Calculated values of density of states near the Fermi level and work function for a set of films that contain ruthenium

We ran LDA calculations in VASP for 7 films that contain ruthenium, and the table shows the resulting density of states near the Fermi level and work function. The geometries going into these calculations come from a prior relaxation with PBEsol.

| crystal | crystal structure | film | DOS within 0.2 eV of the Fermi level (states/eV per atom) | work function (eV) |
|---|---|---|---|---|
| CoRuSiGe(100) | P2_1 | 13.9 Å | 0.624 | 4.64 |
| NiPtRu2(010) | Cm | 8.0 Å | 1.534 | 5.06 |
| AuRuGe2(100) | Pmn2_1 | 3.7 Å | 0.858 | 4.87 |
| RuMo(11-20) | WC type | 5.5 Å | 1.149 | 4.66 |
| IrRu(100) | C2/m | 17.5 Å | 1.056 | 5.60 |
| IrRu2Ge3(111) | – | 14 Å, Ir at the surface | 0.892 | 5.88 |
| TiNbRu2(110) | Heusler | 4.4 Å | 0.903 | 4.58 |

The density of states near the Fermi level does not follow the work function in any obvious pattern within this set. With a work function of 4.64 eV for CoRuSiGe(100) and 4.66 eV for RuMo(11-20), the two are almost equal in work function. Their density of states near the Fermi level values, 0.624 states/eV per atom and 1.149 states/eV per atom, are not.